# Computed change in volume per atom and distance to the site's neighbours across point defects in crystals that contain aluminium

The table lists the change in volume per atom and distance to the site's neighbours of 19 point defects in crystals that contain aluminium, calculated with SevenNet-l3i5 in SevenNet.

```
crystal,crystal structure,defect,change in volume (%),mean distance to neighbours (Å)
ScAlInN3,P3m1,"Zn-doped, cell of 36 atoms",-1.7,2.03
Sc3AlN,Pm-3m,"Zn-doped, cell of 35 atoms",-0.3,3.15
AlFeCo2,Heusler,"Si-doped, cell of 32 atoms",-0.7,2.41
AlB5N6,Cm,"C-doped, cell of 48 atoms",0.5,1.62
Al2PN,Cm,"12.5% Si, −2.25% biaxial strain in the (10-10) plane",-0.2,2.34
AlIn3N4,P3m1,"Zn-doped, cell of 32 atoms",1.0,2.17
LaYAl2O6,R32,"Ba-doped, cell of 40 atoms",1.4,2.57
AlInAsP,R3m,"Si-doped, cell of 32 atoms",0.7,2.54
InAlN2,P3m1,"O-doped, cell of 36 atoms",0.2,2.21
NbAl10Mo,R-3,"Ta-doped, cell of 48 atoms",0.5,2.82
Hf2Al3Cu,R-3m,"Cd-doped, cell of 24 atoms",1.3,2.66
AlGaO3,Cm,"Ti-doped, cell of 30 atoms",1.3,1.88
Al3GaO6,R3,"Zn-doped, cell of 40 atoms",0.6,2.12
AlNiAg,I4mm,"Zn-doped, cell of 27 atoms",1.1,2.67
AlCo4SiO8,F-43m,"Ga-doped, cell of 28 atoms",1.4,2.02
Cr2AlB2,Cmmm,10% V,0.6,2.21
Mn2AlB2,Cmmm,"Co-doped, cell of 25 atoms",0.2,2.12
Al2Ga4As5P,P3m1,"In-doped, cell of 36 atoms",1.4,2.63
Al3In2SbAs4,R3m,"Si-doped, cell of 30 atoms",0.3,2.51
```

In this table, the distance to the site's neighbours and the change in volume per atom show no clear relation. Separating the 6 crystals that contain nitrogen from the rest gives mean change in volume per atom values of -0.1 % and 0.8 %, respectively.